We calculated the degree of spin polarisation near the Fermi level, mean nearest-neighbour distance, maximum atomic spin moment and formation energy of 13 crystals that contain titanium with PBE, using the unnamed code, and collect the results in the table below.

| crystal | degree of spin polarisation (%) | mean nearest-neighbour distance (Å) | max. spin moment of an atom (μB) | formation energy (eV/atom) |
|---|---|---|---|---|
| TiAl2BiO6 (R3) | 99.93 | 1.96 | 0.68 | −2.36 |
| TiAl2BiO6 (R32) | 99.92 | 1.96 | 0.74 | −2.28 |
| YTiAl2O6 (P4/mmm) | 99.90 | 1.98 | 0.95 | −2.69 |
| KTi2FeO6 (P4/mmm) | 92.77 | 2.07 | 3.84 | −2.07 |
| TiTaO4 (I-4m2) | 89.00 | 2.00 | 0.52 | −2.84 |
| KTi2TaO6 (P4mm) | 69.49 | 1.99 | 0.89 | −2.56 |
| BaHfTi2O6 (R32) | 59.08 | 2.04 | 0.52 | −2.83 |
| Zr2TiS6 (Immm) | 53.87 | 2.59 | 0.20 | −1.14 |
| Sr2TiRuO6 (P4/mmm) | 21.80 | 2.12 | 0.38 | −2.46 |
| TiMnP2 (P-3m1) | 17.08 | 2.40 | 2.28 | −0.84 |
| TiAgGe (P-62m) | 16.81 | 2.63 | 0.43 | −0.19 |
| TiMnBiAs (P3m1) | 7.30 | 2.63 | 3.25 | −0.22 |
| TiCrMo2B4 (Amm2) | 7.24 | 2.05 | 0.39 | −0.64 |

Values of the degree of spin polarisation near the Fermi level span the interval between 7.24 %, found for TiCrMo2B4, and 99.93 %, found for TiAl2BiO6 (R3). In general, the mean nearest-neighbour distance decreases as the degree of spin polarisation near the Fermi level increases, so that a higher degree of spin polarisation near the Fermi level mostly goes with a smaller mean nearest-neighbour distance. This trend is not without exceptions. Zr2TiS6 has a higher degree of spin polarisation near the Fermi level than TiCrMo2B4 (53.87 % against 7.24 %), yet its mean nearest-neighbour distance is larger (2.59 Å against 2.05 Å). A comparison of TiMnBiAs and TiCrMo2B4 reveals a clear difference in mean nearest-neighbour distance (2.63 Å and 2.05 Å) despite nearly equal values of the degree of spin polarisation near the Fermi level (7.30 % and 7.24 %). Separating the 8 crystals that contain oxygen from the rest gives mean values of the degree of spin polarisation near the Fermi level of 78.99 % and 20.46 %, respectively.